Tungsten-doped crystals: change in volume per atom and distance to the site's neighbours

Scope: 20 tungsten-doped crystals. Quantities: change in volume per atom and distance to the site's neighbours. All were calculated with SevenNet-l3i5 in SevenNet.

```
crystal     crystal structure                                                            defect  change in volume (%)  mean distance to neighbours (Å)
ZrV2              cubic Laves                                         W-doped, cell of 24 atoms                 −1.55                            2.987
MoGe2                  I4/mmm  W-doped, +1% biaxial strain in the (001) plane, cell of 27 atoms                  0.00                            2.726
TaRuSb           half-Heusler                                         W-doped, cell of 24 atoms                  0.39                            2.715
VRh                    P4/mmm                                         W-doped, cell of 32 atoms                  0.56                            2.705
Al2Mo                  P4/mmm                                         W-doped, cell of 36 atoms                  0.16                            2.695
ZrHfTi2Si8                 Pm                                         W-doped, cell of 24 atoms                 −0.58                            2.682
LaAlO3                   R-3c                                         W-doped, cell of 40 atoms                  0.03                            2.654
MoSi2                  I4/mmm                                         W-doped, cell of 27 atoms                  0.09                            2.639
TiVSi4                   Amm2                                         W-doped, cell of 36 atoms                  0.60                            2.627
InAs              zinc blende                                         W-doped, cell of 32 atoms                 −1.38                            2.465
Nb3B2                  P4/mbm                                         W-doped, cell of 30 atoms                 −0.60                            2.458
ZrHfN2                 P4/mmm                                         W-doped, cell of 32 atoms                 −0.62                            2.355
Zr2Hf3N5                 R-3m                                         W-doped, cell of 30 atoms                 −0.86                            2.304
CdS               zinc blende                                         W-doped, cell of 32 atoms                 −1.50                            2.267
Ti2NbN3                I4/mmm                                         W-doped, cell of 30 atoms                 −0.57                            2.131
Ta3NbO10                 Pmm2                                         W-doped, cell of 28 atoms                  0.15                            2.117
LuScTa2O8                  P2                                         W-doped, cell of 24 atoms                  0.12                            2.031
MoSnO4                 I4_1md                                         W-doped, cell of 24 atoms                  0.43                            2.014
Ba2FeMoO6               Fm-3m                                         W-doped, cell of 40 atoms                  0.24                            1.964
LiV2O5                   Pnma                                         W-doped, cell of 32 atoms                  1.93                            1.850
```

- In this table the distance to the site's neighbours and the change in volume per atom show no clear relation.
- The distance to the site's neighbours ranges from 1.850 Å for W-doped LiV2O5 to 2.987 Å for W-doped ZrV2.
- For crystals that contain oxygen (6 of them), the average distance to the site's neighbours is 2.105 Å. For the others it is 2.554 Å.